For 6 germanium-doped crystals, the table gives the distance to the site's neighbours and change in volume per atom. The calculations used PBEsol as implemented in the unnamed plane-wave code.

```json
[
  {"crystal": "InP", "crystal structure": "wurtzite", "defect": "Ge-doped, cell of 36 atoms", "mean distance to neighbours (Å)": 2.5817, "change in volume (%)": 0.64},
  {"crystal": "GaN", "crystal structure": "I-4m2", "defect": "Ge-doped, −2.4% biaxial strain in the (001) plane, cell of 32 atoms", "mean distance to neighbours (Å)": 2.2506, "change in volume (%)": 3.54},
  {"crystal": "AlGa2BAs4", "crystal structure": "P3m1", "defect": "Ge-doped, cell of 72 atoms", "mean distance to neighbours (Å)": 2.4424, "change in volume (%)": 0.17},
  {"crystal": "Sr3SiO", "crystal structure": "Imma", "defect": "Ge-doped, cell of 40 atoms", "mean distance to neighbours (Å)": 3.5434, "change in volume (%)": 0.10},
  {"crystal": "InSn", "crystal structure": "CsCl type", "defect": "Ge-doped, cell of 32 atoms", "mean distance to neighbours (Å)": 3.0392, "change in volume (%)": -0.95},
  {"crystal": "BaHfN2", "crystal structure": "P4/nmm", "defect": "Ge-doped, cell of 32 atoms", "mean distance to neighbours (Å)": 2.5480, "change in volume (%)": 4.09}
]
```

At 3.5434 Å, the distance to the site's neighbours of Ge-doped Sr3SiO is the largest in the set. The distance to the site's neighbours of Ge-doped GaN is the smallest, at 2.2506 Å. The distance to the site's neighbours tends to be smaller in crystals whose change in volume per atom is larger. An exception is Ge-doped InP. Its change in volume per atom is larger than that of Ge-doped AlGa2BAs4 (0.64 % against 0.17 %), but its distance to the site's neighbours is larger: 2.5817 Å against 2.4424 Å.